Computed effective hole mass, effective electron mass and Poisson's ratio for crystals of space group I-42d

What follows is a table of 8 crystals of space group I-42d with their effective hole mass, effective electron mass and Poisson's ratio, each value calculated with HSE06 in VASP 6.6.1.

```
crystal	hole mass (mₑ)	electron mass (mₑ)	Poisson's ratio
GaAgSe2	0.308	0.12	0.34
AlAgTe2	0.332	0.14	0.32
MgPbP2	0.245	0.11	0.30
MgSiP2	0.355	0.34	0.29
AlCuTe2	0.334	0.14	0.29
CdSiP2	0.302	0.33	0.28
Ga2SiSe	0.215	0.19	0.25
SiO2	2.511	0.56	0.06
```

The Poisson's ratio tends to move opposite to the effective electron mass, in the sense that crystals whose effective electron mass is larger mostly have a lower Poisson's ratio. MgSiP2 and Ga2SiSe go against the trend. With an effective electron mass of 0.34 mₑ, MgSiP2 lies above Ga2SiSe at 0.19 mₑ, while its Poisson's ratio is higher, at 0.29 against 0.25.